Worked example: the band gap and volume per atom of crystals that contain strontium

The following table gives calculated values for the band gap and volume per atom of 13 crystals that contain strontium. The calculations were carried out in Quantum ESPRESSO 7.5 with PBEsol.

| crystal | structure | band gap (eV) | volume per atom (Å³) |
|---|---|---|---|
| Ba2SrF6 | P-3m1 | 6.6 | 18.3 |
| BaSrGe2O6 | P4/mmm | 0.0 | 11.5 |
| SrHfO3 | Pnma | 4.3 | 13.5 |
| SrGa2Se4 | Cccm | 1.7 | 26.1 |
| SrCaO2 | Pnma | 3.1 | 15.5 |
| SrZn2As2 | P4/nmm | 0.0 | 20.6 |
| Sr2CrAgO4 | P4/mmm | 0.0 | 14.0 |
| SrCaScGeO6 | F-43m | 0.0 | 11.9 |
| BaSr3O4 | Pm-3m | 2.3 | 18.0 |
| SrTiO3 | cubic perovskite | 1.9 | 11.8 |
| Ba2SrTi3O9 | P4/mmm | 1.8 | 12.3 |
| SrSe2C2N2 | C2/c | 3.2 | 20.0 |
| SrPbF4 | P4/mmm | 4.2 | 16.5 |

In this table, band gap and volume per atom show no clear relation to each other. It is useful to divide the table into two groups. For the 8 crystals that contain oxygen, the mean volume per atom is 13.6 Å³. For the other crystals it is 20.3 Å³.